Table of density, formation energy and mean nearest-neighbour distance for crystals that contain oxygen

For 17 crystals that contain oxygen, the density, formation energy and mean nearest-neighbour distance were calculated with MACE-MPA-0+D3(BJ) in MACE and are given below. The mean atomic mass is not a result of the calculations. It follows from the formula.

```
crystal,structure,mean atomic mass (u),density (g/cm³),formation energy (eV/atom),mean nearest-neighbour distance (Å)
NaSbO2,C2/c,44.2,4.857,-1.73,2.079
LiTaO3,R-3c,47.2,7.305,-2.91,1.974
CeO2,fluorite,57.4,7.141,-3.68,2.351
YTaO4,C2/m,55.6,5.978,-3.38,1.983
HfGeO4,Pc,52.5,8.291,-2.80,1.870
Y2ScAg3O6,C2/m,53.5,5.652,-2.41,2.122
ZrSiO4,P2_1/c,30.6,4.981,-3.10,1.831
ScPb2BiO6,Pmm2,76.4,8.530,-1.81,2.150
BaSrZrTiO6,Pmm2,46.0,5.534,-3.39,2.119
LiNb2AgO6,R3,39.7,5.589,-2.29,1.976
Ba2CaTi4PbO12,Fmm2,45.3,5.963,-3.12,2.032
Hf3GeO8,C2/m,61.3,8.656,-3.24,1.984
Bi4S3O3,C2,98.0,8.113,-0.89,2.392
MgSiO3,C2/c,20.1,3.064,-3.04,1.705
ZnSnO2,P3m1,54.0,6.006,-1.31,2.089
ZrTiO4,Pmc2_1,33.8,3.051,-3.23,1.923
NaZr2BiO6,P4mm,51.0,5.745,-2.71,2.118
```

- Where the mean nearest-neighbour distance is larger, the mean atomic mass is usually higher too.
- BaSrZrTiO6 has a larger mean nearest-neighbour distance than YTaO4, 2.119 Å against 1.983 Å, but a lower mean atomic mass, 46.0 u against 55.6 u. This runs against the trend.
- Likewise, NaSbO2 has a larger mean nearest-neighbour distance than HfGeO4 (2.079 Å vs. 1.870 Å) but the lower mean atomic mass of the two (44.2 u vs. 52.5 u).
- The largest mean nearest-neighbour distance belongs to Bi4S3O3 and the smallest mean nearest-neighbour distance to MgSiO3.